Using the unnamed code with HSE06, we obtained the band gaps of 11 crystals of four elements, listed below. The geometries used here come from earlier relaxations with PBE+D3(BJ). The mean atomic mass comes from the formula alone and needs no calculation.

```
crystal     structure  mean atomic mass (u)  band gap (eV)
VSnSeS3        P2_1/m                    57           0.00
In2TeSeS          R3m                    94           0.00
LiGaSeS          P3m1                    47           0.00
ReSnSeS3         P3m1                    80           0.00
MoSnSe2S2       P-6m2                    73           0.00
Zn6P3Br2Cl       P31m                    57           0.65
WMoSe2S2         P3m1                    84           1.14
HfSn2Se3S3       P3m1                    83           1.32
ZrTiN2Cl2        Pmm2                    40           2.06
LiBiSO         P4/nmm                    66           2.39
Lu2PBrCl2        P2/m                    89           2.61
```

No clear trend links the band gap to the mean atomic mass within this table. For the 7 crystals that contain selenium, the band gap averages 0.35 eV. The other crystals average 1.93 eV.